# Calculated Young's modulus and transverse speed of sound of crystals that contain palladium

For 8 crystals that contain palladium, the Young's modulus and transverse speed of sound were computed with PBEsol in the unnamed plane-wave code, and the results appear in the table.

```json
[
  {"crystal": "KPdF3 (cubic perovskite)", "Young's modulus (GPa)": 56, "transverse speed of sound (km/s)": 2.13},
  {"crystal": "PdPtSn8 (C222)", "Young's modulus (GPa)": 81, "transverse speed of sound (km/s)": 1.87},
  {"crystal": "InPd3 (Cu3Au type)", "Young's modulus (GPa)": 133, "transverse speed of sound (km/s)": 2.05},
  {"crystal": "PdRuGe (half-Heusler)", "Young's modulus (GPa)": 149, "transverse speed of sound (km/s)": 2.34},
  {"crystal": "PdSi (Pnma)", "Young's modulus (GPa)": 178, "transverse speed of sound (km/s)": 2.95},
  {"crystal": "PdIrGe2 (P2_1/c)", "Young's modulus (GPa)": 184, "transverse speed of sound (km/s)": 2.42},
  {"crystal": "Zr3Al3Cu2Pd (P-62m)", "Young's modulus (GPa)": 187, "transverse speed of sound (km/s)": 3.35},
  {"crystal": "HfTiPd6 (P4/mmm)", "Young's modulus (GPa)": 255, "transverse speed of sound (km/s)": 2.87}
]
```

At one end of the range was Zr3Al3Cu2Pd, with a transverse speed of sound of 3.35 km/s. At the other was PdPtSn8, with 1.87 km/s. Crystals with a higher Young's modulus mostly had a higher transverse speed of sound as well.

One exception was PdPtSn8 compared with KPdF3. Its Young's modulus was higher, at 81 GPa versus 56 GPa, but its transverse speed of sound, at 1.87 km/s, was lower than the 2.13 km/s of KPdF3. The Young's modulus hardly separated PdIrGe2 from Zr3Al3Cu2Pd (184 GPa against 187 GPa). The transverse speed of sound did, at 2.42 km/s against 3.35 km/s.